**Calculated density and Young's modulus of crystals that contain niobium**

For this entry we calculated the density and Young's modulus of 18 crystals that contain niobium, using MACE-MPA-0+D3(BJ) as implemented in MACE 0.3.16.

| crystal | density (g/cm³) | Young's modulus (GPa) |
|---|---|---|
| TiNbI8 (C2) | 5.239 | 20 |
| NbAg3Se4 (P-43m) | 5.276 | 26 |
| RbLiNb2O6 (R3) | 3.864 | 53 |
| CsLiNb2O6 (R3) | 3.969 | 55 |
| NbCuO3 (Cc) | 5.978 | 110 |
| LiScNbAlO6 (Pm) | 3.602 | 127 |
| Sc2TaNbO8 (Cm) | 4.890 | 141 |
| LaYNb2O8 (C2) | 5.645 | 144 |
| LiNbSO (C2/m) | 4.786 | 147 |
| Li2TaNbO6 (Pmm2) | 5.015 | 149 |
| LaYTaNbO8 (C2) | 6.613 | 161 |
| Sc2TaNbO8 (P2) | 5.771 | 177 |
| KNbWO6 (Imma) | 4.812 | 180 |
| SrLi2TaNbO7 (I4mm) | 5.595 | 181 |
| TaNb3Sb4 (Cm) | 9.426 | 193 |
| TaNb3Sb4 (Fdd2) | 9.426 | 193 |
| TaNb3Sb4 (Pmm2) | 9.430 | 195 |
| NbP (I4_1md) | 6.826 | 317 |

The Young's modulus and the density mostly rise together here, with a few crystals out of step. An exception to watch for is KNbWO6. Its Young's modulus of 180 GPa is above the 110 GPa of NbCuO3, and still its density (4.812 g/cm³) is lower than that of NbCuO3 (5.978 g/cm³). No crystal in the table has a density above that of TaNb3Sb4 (Pmm2) (9.430 g/cm³) or below that of LiScNbAlO6 (3.602 g/cm³).